## The substitution energy and density of states near the Fermi level of point defects in crystals that contain carbon from calculation

We calculated the substitution energy and density of states near the Fermi level of 17 point defects in crystals that contain carbon with r2SCAN, using VASP 6.6.1, and collected the results in the table below.

```json
[
  {"crystal": "Ti2AlC", "crystal structure": "P6_3/mmc", "defect": "O-doped, cell of 32 atoms", "substitution energy (eV)": -3.58, "DOS within 0.4 eV of the Fermi level (states/eV per atom)": 0.39},
  {"crystal": "NbSi3C4", "crystal structure": "P3m1", "defect": "N-doped, cell of 32 atoms", "substitution energy (eV)": -2.29, "DOS within 0.4 eV of the Fermi level (states/eV per atom)": 0.20},
  {"crystal": "TiTaC2", "crystal structure": "R-3m", "defect": "N-doped, cell of 28 atoms", "substitution energy (eV)": -1.37, "DOS within 0.4 eV of the Fermi level (states/eV per atom)": 0.29},
  {"crystal": "LaC2", "crystal structure": "I4/mmm", "defect": "N-doped, cell of 24 atoms", "substitution energy (eV)": -1.34, "DOS within 0.4 eV of the Fermi level (states/eV per atom)": 0.32},
  {"crystal": "Hf3CN2", "crystal structure": "P-3m1", "defect": "O-doped, cell of 24 atoms", "substitution energy (eV)": -1.07, "DOS within 0.4 eV of the Fermi level (states/eV per atom)": 0.25},
  {"crystal": "Si3GeC2", "crystal structure": "I-4m2", "defect": "P-doped, cell of 30 atoms", "substitution energy (eV)": -1.04, "DOS within 0.4 eV of the Fermi level (states/eV per atom)": 0.10},
  {"crystal": "Hf4CN2", "crystal structure": "I-4m2", "defect": "Zr-doped, cell of 35 atoms", "substitution energy (eV)": -0.11, "DOS within 0.4 eV of the Fermi level (states/eV per atom)": 0.46},
  {"crystal": "Zr2TaSiC4", "crystal structure": "P3m1", "defect": "Ga-doped, cell of 32 atoms", "substitution energy (eV)": -0.02, "DOS within 0.4 eV of the Fermi level (states/eV per atom)": 0.29},
  {"crystal": "Ti3VAl2C2", "crystal structure": "P3m1", "defect": "Hf-doped, cell of 32 atoms", "substitution energy (eV)": 0.30, "DOS within 0.4 eV of the Fermi level (states/eV per atom)": 0.41},
  {"crystal": "HfTa4C5", "crystal structure": "R-3m", "defect": "Ti-doped, cell of 40 atoms", "substitution energy (eV)": 0.32, "DOS within 0.4 eV of the Fermi level (states/eV per atom)": 0.28},
  {"crystal": "Nb2AlC", "crystal structure": "P6_3/mmc", "defect": "Sn-doped, cell of 32 atoms", "substitution energy (eV)": 0.42, "DOS within 0.4 eV of the Fermi level (states/eV per atom)": 0.35},
  {"crystal": "Ti2InC", "crystal structure": "P6_3/mmc", "defect": "Mg-doped, cell of 32 atoms", "substitution energy (eV)": 0.79, "DOS within 0.4 eV of the Fermi level (states/eV per atom)": 0.38},
  {"crystal": "Ti8C5", "crystal structure": "R-3m", "defect": "Mn-doped, cell of 26 atoms", "substitution energy (eV)": 1.20, "DOS within 0.4 eV of the Fermi level (states/eV per atom)": 0.46},
  {"crystal": "Ta2GaC", "crystal structure": "P6_3/mmc", "defect": "W-doped, cell of 32 atoms", "substitution energy (eV)": 1.30, "DOS within 0.4 eV of the Fermi level (states/eV per atom)": 0.35},
  {"crystal": "Si5Ge3C2", "crystal structure": "Cm", "defect": "Sb-doped, cell of 30 atoms", "substitution energy (eV)": 1.41, "DOS within 0.4 eV of the Fermi level (states/eV per atom)": 0.11},
  {"crystal": "HfTa2C3", "crystal structure": "Immm", "defect": "P-doped, cell of 30 atoms", "substitution energy (eV)": 1.89, "DOS within 0.4 eV of the Fermi level (states/eV per atom)": 0.27},
  {"crystal": "TiC", "crystal structure": "rock salt", "defect": "Si-doped, cell of 54 atoms", "substitution energy (eV)": 3.49, "DOS within 0.4 eV of the Fermi level (states/eV per atom)": 0.15}
]
```

Among these crystals, the substitution energy was highest for Si-doped TiC, with 3.49 eV, and lowest for O-doped Ti2AlC, with −3.58 eV. The density of states near the Fermi level and the substitution energy did not follow each other in any evident way.